Point defects in crystals that contain copper and their calculated maximum shift of a host atom and defect formation energy

Using UPET 0.3.1 with PET-OMat-S+D3(BJ), we computed the maximum shift of a host atom and defect formation energy of 9 point defects in crystals that contain copper, and the table reports the results.

```
crystal,crystal structure,defect,max. shift of a host atom (Å),defect formation energy (eV)
Li5CuSO2,P4/mmm,"Li-on-Cu antisite, cell of 36 atoms",0.04,-1.8
Ti2AlCuO6,R3,"Cu vacancy, cell of 39 atoms",0.10,-0.3
CuBiSeO,P4/nmm,"Cu vacancy, cell of 31 atoms",0.06,0.2
GaCuI4,I-4,"Cu vacancy, cell of 29 atoms",0.10,0.2
ScAlCu2O4,P2/m,"Cu vacancy (site 2 of 2), cell of 31 atoms",0.13,0.8
CuAgHgSnTe4,I-4,"Sn vacancy, cell of 31 atoms",0.49,2.0
InCuSn2P4,I-4,"Sn-on-Cu antisite, cell of 32 atoms",0.26,2.0
InCuGeSe4,I-4,"In vacancy, cell of 34 atoms",0.52,2.9
Cu2ZnSnS4,I-42m,"Sn vacancy, cell of 31 atoms",0.23,3.6
```

Of all entries, the Sn vacancy in Cu2ZnSnS4 shows the highest defect formation energy and the Li-on-Cu antisite in Li5CuSO2 the lowest, at 3.6 eV and -1.8 eV respectively. In general, the defect formation energy is higher where the maximum shift of a host atom is larger, with some exceptions.

The Sn vacancy in CuAgHgSnTe4 runs against this trend. Its maximum shift of a host atom is larger than that of the Sn vacancy in Cu2ZnSnS4 (0.49 Å against 0.23 Å), yet its defect formation energy is lower (2.0 eV against 3.6 eV). The 4 crystals that contain oxygen have a mean defect formation energy of -0.3 eV, the others one of 2.1 eV. All defects considered here are neutral. Their energies refer to atoms exchanged with the pure elements.